## Table of volume per atom and density for crystals of space group Cm

The volume per atom and density of 15 crystals of space group Cm are collected here. Each value is the result of a calculation with r2SCAN in VASP.

```
crystal      volume per atom (Å³)  density (g/cm³)
Ta3AlCo6Ir2                13.105           13.810
NbW2C3                     10.815           12.709
AlGa7N8                    11.303            5.758
Ge5C7                      11.171            5.540
Sc2Al3InN6                 10.170            5.030
Si5Ge4PbC2                 18.603            4.926
Ga2InAsP2                  22.766            4.755
Y3Sc2Al3N8                 12.413            4.595
Si2SnC2                    14.393            4.590
Ga2Se2S                    24.055            4.548
MgSi2SnN4                  11.976            4.423
Ca2As5P                    22.941            4.395
AlGa3InAsP4                21.741            4.199
Al4InSb2P3                 24.827            3.740
Al3GaS6                    18.852            3.022
```

- In most pairs of crystals, the one with the larger volume per atom has the lower density.
- Not every crystal fits. Ta3AlCo6Ir2 has the larger volume per atom (13.105 Å³, against 10.170 Å³ for Sc2Al3InN6) but the higher density (13.810 g/cm³, against 5.030 g/cm³).
- Ta3AlCo6Ir2 is denser than Sc2Al3InN6 despite its larger volume per atom. Its atoms are simply heavier on average, at 109.0 u against 30.8 u.
- The tendency also fails for Si5Ge4PbC2 and MgSi2SnN4. With 18.603 Å³ against 11.976 Å³, Si5Ge4PbC2 has the larger volume per atom, but its density is higher: 4.926 g/cm³ compared with 4.423 g/cm³ for MgSi2SnN4.
- Per atom, Si5Ge4PbC2 occupies more space than MgSi2SnN4. It is still the denser of the two, since its atoms weigh 55.2 u on average, while those of MgSi2SnN4 weigh 31.9 u.
- Among these crystals, Ta3AlCo6Ir2 has the highest density (13.810 g/cm³) and Al3GaS6 the lowest density (3.022 g/cm³).

Calculations of this kind do not show whether all of these crystals can be made. Some of them exist only on paper.